Below are band gap and lattice parameter a of 11 crystals of space group Fm-3m that contain oxygen. All values were calculated in SIESTA with vdW-DF-C09.

```
crystal,band gap (eV),a (Å)
Sr2TiSnO6,3.10,7.990
Ba2ZrTiO6,2.32,8.166
Ba2TiSnO6,2.66,8.132
Mg2HfTiO6,1.25,7.867
Ba2ZrPbO6,1.90,8.500
HfTiPb2O6,2.44,8.057
Ba2TaRuO6,0.00,8.071
Ba2TaAlO6,3.57,7.966
Ba2HfTiO6,2.42,8.144
ScTaGe2O6,1.57,7.991
Sr2HfTiO6,2.51,8.009
```

These entries show no clear dependence of the lattice parameter a on the band gap. The largest band gap belongs to Ba2TaAlO6, at 3.57 eV. The smallest band gap belongs to Ba2TaRuO6, at 0.00 eV.